# Calculated band gaps of crystals that contain oxygen

Calculations with HSEsol in the unnamed plane-wave code gave the band gaps of 13 crystals that contain oxygen, which are listed here. The geometries used here had been relaxed with PBE. The mean atomic mass is derived from the formula of each crystal and is not a calculated quantity.

\begin{tabular}{lrrr}
\hline
crystal & structure & mean atomic mass (u) & band gap (eV) \\
\hline
WMoO4 & P-42\_1m & 57.3 & 0.0 \\
RbKSn2O3 & R-3m & 58.6 & 1.9 \\
LaCuMo2O6 & P4/mmm & 49.0 & 0.0 \\
LiTaO3 & R3c & 47.2 & 5.2 \\
Nd2NiO4 & I4/mmm & 58.7 & 0.0 \\
SnO2 & rutile & 50.2 & 2.3 \\
AlGaSiO5 & Pc & 25.6 & 5.5 \\
Zr2TiO6 & P-3m1 & 36.3 & 3.4 \\
Ag2ReTcO8 & I-4 & 52.2 & 3.4 \\
ScMnO3 & R-3c & 29.6 & 0.0 \\
LiNO3 & R-3c & 13.8 & 5.0 \\
Mg4CdO5 & I4/m & 29.0 & 3.7 \\
NaCaAsO4 & Pnma & 28.9 & 5.4 \\
\hline
\end{tabular}

The mean atomic mass is mostly lower where the band gap is larger, though not in every case. The tendency does not hold for Ag2ReTcO8 and ScMnO3. Although Ag2ReTcO8 has the larger band gap, 3.4 eV compared with 0.0 eV, its mean atomic mass of 52.2 u is higher than the 29.6 u of ScMnO3. One more deviation occurs between RbKSn2O3 and LaCuMo2O6. Despite the larger band gap of RbKSn2O3 (1.9 eV, compared with 0.0 eV for LaCuMo2O6), its mean atomic mass is higher: 58.6 u against 49.0 u.